Films that contain gallium and their electron affinity, band gap and ionisation energy

Calculations with r2SCAN in VASP provide the electron affinity, band gap and ionisation energy of 16 films that contain gallium, which are given in the table below.

<table>
<tr><th>crystal</th><th>crystal structure</th><th>film</th><th>electron affinity (eV)</th><th>band gap (eV)</th><th>ionisation energy (eV)</th></tr>
<tr><td>GaIn3P4(010)</td><td>Cm</td><td>8.2 Å</td><td>3.87</td><td>1.6</td><td>5.493</td></tr>
<tr><td>GaIn2AsP2(010)</td><td>Cc</td><td>18.5 Å</td><td>4.04</td><td>1.3</td><td>5.356</td></tr>
<tr><td>Al3GaP2N2(11-20)</td><td>P3m1</td><td>7.0 Å</td><td>3.70</td><td>1.8</td><td>5.526</td></tr>
<tr><td>Ga3As2P(100)</td><td>I-4m2</td><td>6.0 Å</td><td>4.83</td><td>0.5</td><td>5.341</td></tr>
<tr><td>Ga2In3P5(100)</td><td>I-4m2</td><td>8.0 Å</td><td>3.93</td><td>1.5</td><td>5.409</td></tr>
<tr><td>Ga2InP3(10-10)</td><td>P6_3mc</td><td>3.4 Å</td><td>3.25</td><td>2.3</td><td>5.521</td></tr>
<tr><td>Ga4SbAsP2(11-20)</td><td>R3m</td><td>8.1 Å</td><td>3.96</td><td>1.2</td><td>5.195</td></tr>
<tr><td>Al5GaN6(10-10)</td><td>P31m</td><td>4.7 Å</td><td>3.13</td><td>2.4</td><td>5.548</td></tr>
<tr><td>GaIn2Sb3(100)</td><td>Imm2</td><td>6.8 Å</td><td>4.40</td><td>0.4</td><td>4.797</td></tr>
<tr><td>YGaIn2N4(010)</td><td>Cm</td><td>3.6 Å</td><td>2.50</td><td>1.8</td><td>4.281</td></tr>
<tr><td>Al4GaAsP4(11-20)</td><td>R3m</td><td>3.9 Å</td><td>3.65</td><td>2.5</td><td>6.156</td></tr>
<tr><td>Al2GaIn2As5(11-20)</td><td>R3m</td><td>8.3 Å</td><td>3.90</td><td>1.5</td><td>5.376</td></tr>
<tr><td>AlGaO3(010)</td><td>Cc</td><td>5.6 Å</td><td>3.63</td><td>3.7</td><td>7.349</td></tr>
<tr><td>Ga2InSb3(010)</td><td>Imm2</td><td>6.7 Å</td><td>4.62</td><td>0.2</td><td>4.787</td></tr>
<tr><td>Ga2PN(11-20)</td><td>R3m</td><td>7.0 Å</td><td>4.20</td><td>1.3</td><td>5.521</td></tr>
<tr><td>GaAs(110)</td><td>zinc blende</td><td>14.3 Å</td><td>4.09</td><td>1.1</td><td>5.145</td></tr>
</table>

As the ionisation energy increases, the band gap mostly increases too. Compare GaIn2AsP2(010) with YGaIn2N4(010). The ionisation energy is higher for GaIn2AsP2(010) (5.356 eV, against 4.281 eV), while the band gap of GaIn2AsP2(010) is smaller (1.3 eV, against 1.8 eV). The highest ionisation energy is found for AlGaO3(010) and the lowest for YGaIn2N4(010).